Films with (0001) faces: band gap and electron affinity

This table contains band gap and electron affinity of 6 films with (0001) faces. The values come from PBEsol calculations run in VASP.

| crystal | crystal structure | film | band gap (eV) | electron affinity (eV) |
|---|---|---|---|---|
| Ge(0001) | P6_3/mmc | 10.1 Å, H-capped | 0.1 | 4.139 |
| CO2(0001) | P3_221 | 4.6 Å | 5.4 | 3.857 |
| Sr3AlN3(0001) | P6_3/m | 10.7 Å | 0.6 | 2.811 |
| LiNbO3(0001) | R-3 | 18.9 Å | 4.0 | 2.783 |
| Ba3GaN3(0001) | – | 8 Å, Ga at the surface | 0.6 | 2.365 |
| C(0001) | P6_3/mmc | 12.5 Å, H-capped | 2.4 | 0.748 |

Within this set, band gap does not follow electron affinity in any clear way. Of all entries, CO2(0001) shows the largest band gap (5.4 eV) and Ge(0001) the smallest (0.1 eV). The electron affinity of Sr3AlN3(0001) (2.811 eV) is close to that of LiNbO3(0001) (2.783 eV), while their band gaps are 0.6 eV and 4.0 eV.